For 10 crystals of space group I-42m that contain oxygen, I ran LDA calculations in SIESTA 5.4.2 and collected the band gaps in the table below. Before these calculations, the structures had been relaxed with PBEsol. The mean atomic mass is not a calculated result. It follows directly from the chemical formula. Measured band gaps are usually larger than those calculated with LDA.

\begin{tabular}{lrr}
\hline
crystal & mean atomic mass (u) & band gap (eV) \\
\hline
CaLi2SiO4 & 18.25 & 5.36 \\
CaLi2GeO4 & 23.82 & 4.20 \\
Zr3HfO8 & 48.35 & 4.00 \\
SrCaZr2O6 & 40.61 & 3.68 \\
SrCaTi2O6 & 31.94 & 2.16 \\
CaLi2PbO4 & 40.64 & 1.59 \\
GeSn3O8 & 46.40 & 0.83 \\
SrCaPb2O6 & 63.81 & 0.20 \\
SrCaTa2O6 & 58.56 & 0.00 \\
SrCaRu2O6 & 42.58 & 0.00 \\
\hline
\end{tabular}

The band gap and the mean atomic mass tend to move in opposite directions in this table. Zr3HfO8 and CaLi2PbO4 go against this: the band gap of Zr3HfO8 is larger (4.00 eV against 1.59 eV), yet its mean atomic mass is higher (48.35 u against 40.64 u). The mean band gap is 3.72 eV among the 3 crystals that contain lithium and 1.55 eV among the others.